### Crystals that contain arsenic compared by maximum zone-centre phonon frequency without LO shift and isotopically pure lattice thermal conductivity at 300 K

This covers 9 crystals that contain arsenic. The maximum zone-centre phonon frequency without LO shift and isotopically pure lattice thermal conductivity at 300 K in the table were all obtained from PBEsol calculations in Quantum ESPRESSO.

| crystal | structure | max. phonon at Γ, no LO shift (cm⁻¹) | lattice thermal conductivity at 300 K, single isotopes (W/(m K)) |
|---|---|---|---|
| B2SbAs | R3m | 671 | 365.42 |
| AlTlAsP | R3m | 409 | 15.67 |
| CdAs2 | I4_122 | 253 | 3.02 |
| CaCd2As2 | P-3m1 | 185 | 2.38 |
| Al2GaAsP2 | I-4m2 | 438 | 38.54 |
| LiZnAs | half-Heusler | 330 | 6.70 |
| InAs | zinc blende | 209 | 24.23 |
| AlB2AsP2 | I-4m2 | 693 | 115.64 |
| GaAs | wurtzite | 263 | 31.30 |

Broadly, the crystals with a higher maximum zone-centre phonon frequency without LO shift are the ones with a higher isotopically pure lattice thermal conductivity at 300 K, though there are exceptions. It doesn't hold for AlTlAsP and GaAs. With 409 cm⁻¹ against 263 cm⁻¹, AlTlAsP has the higher maximum zone-centre phonon frequency without LO shift of the two, yet its isotopically pure lattice thermal conductivity at 300 K (15.67 W/(m K)) is lower than that of GaAs (31.30 W/(m K)).